The table below gives the density and volume per atom of 19 crystals of space group P4mm, calculated with PBE+D3(BJ) in VASP.

```
crystal,density (g/cm³),volume per atom (Å³)
MgHfO3,6.11,13.63
CdPb3O4,8.71,19.02
ZnCu2SnO4,5.72,13.62
MgZrO3,3.81,14.26
TiZnBi2O6,7.68,13.56
LaBiSe2Cl2,6.42,24.85
TiBeBi2O6,7.87,12.05
Ba2GaAuCl8,4.21,27.09
Al2SbAs,4.49,23.18
CuSbI2F2,5.90,22.38
KYTaBiO6,6.78,15.03
WPbSe2N2,8.11,19.69
MgCd2Sn3O6,5.96,16.29
MgSn3O4,5.37,17.17
MgTiO3,3.20,12.46
TiHgBi2O6,8.29,15.26
CdCuSnO3,6.93,13.68
ScCuCl2F2,3.63,16.57
LiSbO2,4.81,13.86
```

There is no evident trend linking the volume per atom to the density across these entries. The relation used throughout is that density is the mean atomic mass divided by the volume per atom, times 1.6605 to convert from u per Å³ to g/cm³. The volumes per atom of CuSbI2F2 and MgCd2Sn3O6, at 22.38 Å³ and 16.29 Å³, are well apart, even though their densities are nearly equal at 5.90 g/cm³ and 5.96 g/cm³. The density increases steadily through the series MgTiO3 3.20 g/cm³, MgZrO3 3.81 g/cm³, MgHfO3 6.11 g/cm³, which differs only in one element taken from successive rows of the same group. The highest density in the table belongs to CdPb3O4 (8.71 g/cm³). The lowest density belongs to MgTiO3 (3.20 g/cm³).